**Young's modulus, elastic constant C12 and Poisson's ratio for a set of crystals with the zinc-blende structure**

The following 8 crystals with the zinc-blende structure are listed with their Young's modulus, elastic constant C12 and Poisson's ratio, as calculated with Stillinger-Weber in the program LAMMPS 22 Jul 2025.

| crystal | Young's modulus (GPa) | C12 (GPa) | Poisson's ratio |
|---|---|---|---|
| ZnS | 60.0 | 66 | 0.3734 |
| HgTe | 38.9 | 35 | 0.3469 |
| HgS | 65.0 | 56 | 0.3421 |
| HgSe | 50.3 | 42 | 0.3375 |
| ZnTe | 53.0 | 40 | 0.3270 |
| ZnSe | 70.6 | 47 | 0.3118 |
| CdSe | 78.5 | 37 | 0.2556 |
| CdS | 101.8 | 38 | 0.2221 |

There is a tendency for the Young's modulus to be lower where the Poisson's ratio is higher. One counterexample is ZnS, whose Poisson's ratio of 0.3734 is higher than that of HgSe (0.3375), although its Young's modulus, 60.0 GPa, is higher than the 50.3 GPa of HgSe. The same holds for HgS and ZnTe: although HgS has a higher Poisson's ratio, 0.3421 compared with 0.3270, its Young's modulus (65.0 GPa) is higher than that of ZnTe (53.0 GPa). The Poisson's ratio does not settle the Young's modulus, as HgTe and HgS show. Their Poisson's ratio is close (0.3469 against 0.3421), while their Young's modulus is 38.9 GPa against 65.0 GPa.